Calculations with PET-OMAD-S, carried out in UPET 0.3.1, gave the bulk modulus, Poisson's ratio and longitudinal speed of sound of 12 crystals of space group Pm shown in the table.

```
crystal	bulk modulus (GPa)	Poisson's ratio	longitudinal speed of sound (km/s)
ZrTiPd2Si4	139.77	0.378	5.5
Mg2Cd2HgSe4S	50.28	0.374	3.7
Ga3In2Sb3N8	100.49	0.366	4.7
Cd2Pb2TeSe2S	46.02	0.357	2.9
Al2In3AsPN3	88.26	0.326	5.2
Cu4BiSb3S8	58.58	0.301	4.1
TaNb3BiAsP2	161.15	0.298	5.3
Nb2SbAsO10	93.18	0.284	5.7
TiNb2CN2	248.08	0.278	7.9
Al3GaInB3N8	223.85	0.272	9.1
Zr3Hf5C2N6	245.97	0.244	6.3
ZrHf2TiSi4	143.57	0.241	5.8
```

The longitudinal speed of sound tended to be lower where the Poisson's ratio was higher, with some exceptions. The trend was broken by ZrTiPd2Si4 and Cu4BiSb3S8: although the Poisson's ratio was higher for ZrTiPd2Si4 (0.378) than for Cu4BiSb3S8 (0.301), the longitudinal speed of sound of ZrTiPd2Si4 was higher, at 5.5 km/s against 4.1 km/s. A mean Poisson's ratio of 0.344 was found for the 3 crystals that contain sulfur, against 0.299 for the others. Among these crystals, the Poisson's ratio reached its maximum of 0.378 for ZrTiPd2Si4 and its minimum of 0.241 for ZrHf2TiSi4.